Crystals of space group C2: band gaps

The table lists the band gaps of 10 crystals of space group C2, which we calculate with PBE+rVV10L in VASP 6.6.1. All crystal structures are relaxed beforehand with PBE. Only the mean atomic mass derives from the formula itself, not from the calculations.

| crystal | band gap (eV) | mean atomic mass (u) |
|---|---|---|
| ZrTiGe4O12 | 3.240 | 35 |
| Al7InAs2P6 | 1.527 | 40 |
| Al2AsP | 1.368 | 40 |
| TiVSi3Ge | 0.000 | 43 |
| Al5In3As2P6 | 1.535 | 51 |
| Ga2AsP | 0.803 | 61 |
| Zr6Hf2C3N5 | 0.000 | 63 |
| AlIn7As2P6 | 0.414 | 73 |
| In2AsP | 0.000 | 84 |
| Hg4GeSnSe8 | 0.279 | 116 |

The data show a broad trend in which the mean atomic mass is lower where the band gap is larger. Compared with TiVSi3Ge, AlIn7As2P6 has a larger band gap (0.414 eV against 0.000 eV) but a higher mean atomic mass (73 u against 43 u), contrary to the trend. Moving one element down its group gives the series Al2AsP 1.368 eV, Ga2AsP 0.803 eV, In2AsP 0.000 eV, and the band gap drops at each step.